Calculated work function and density of states near the Fermi level of films that contain titanium

For each of 6 films that contain titanium, the work function and density of states near the Fermi level given in the table were obtained from PBEsol calculations carried out with SIESTA 5.4.2. Prior to these calculations, all structures were relaxed with PBE.

```
crystal          crystal structure                     film  work function (eV)  DOS within 0.2 eV of the Fermi level (states/eV per atom)
TiNbO4(100)                   Cmmm                    6.7 Å               4.670                                                      0.481
TiMoCS(11-20)                P-6m2                    8.0 Å               4.623                                                      0.621
TiW5(010)                     Cmmm                   13.5 Å               4.698                                                      0.632
TiMnSbAs(11-20)               P3m1                    7.5 Å               4.424                                                      0.713
TiGa2Co3(110)                    –  12 Å, Ti at the surface               4.233                                                      0.823
Ti2N(001)                   rutile                    4.6 Å               3.002                                                      1.084
```

Of all entries, Ti2N(001) has the highest density of states near the Fermi level and TiNbO4(100) the lowest density of states near the Fermi level, at 1.084 states/eV per atom and 0.481 states/eV per atom respectively. For most pairs of crystals in the table, the one with the larger work function has the lower density of states near the Fermi level. One departure from the trend concerns TiW5(010) and TiNbO4(100). With 4.698 eV against 4.670 eV, TiW5(010) has the larger work function, but its density of states near the Fermi level (0.632 states/eV per atom) is higher than that of TiNbO4(100) (0.481 states/eV per atom).